## Volume per atom, density and Young's modulus of crystals of four elements: calculated values

For 7 crystals of four elements, the volume per atom, density and Young's modulus were calculated with PET-OMat-S, using UPET, and are listed below.

```
crystal,structure,volume per atom (Å³),density (g/cm³),Young's modulus (GPa)
V2Co4Si3Ge,Amm2,12.805,6.4,131.9
ZrHf2CN2,P3m1,12.157,11.1,372.7
CsK3Ag2Bi2,Pm,39.751,4.6,14.7
NaLiZr4O8,F-43m,13.816,4.5,101.2
Fe2Ni4PdIr,Pmmm,12.225,11.0,236.3
Fe2Co2NiPt,Amm2,12.044,11.1,183.8
Ta4Cr3RuN4,I4mm,11.451,12.5,355.9
```

ZrHf2CN2 shows the highest Young's modulus in the table, 372.7 GPa. The lowest Young's modulus, 14.7 GPa, belongs to CsK3Ag2Bi2. In most cases, a higher Young's modulus goes with a higher density. ZrHf2CN2 and Ta4Cr3RuN4 depart from this tendency. The Young's modulus of ZrHf2CN2 is higher (372.7 GPa against 355.9 GPa), but its density is lower (11.1 g/cm³ against 12.5 g/cm³). Calculations of this kind do not show whether all of these crystals can be made. Some exist only on paper.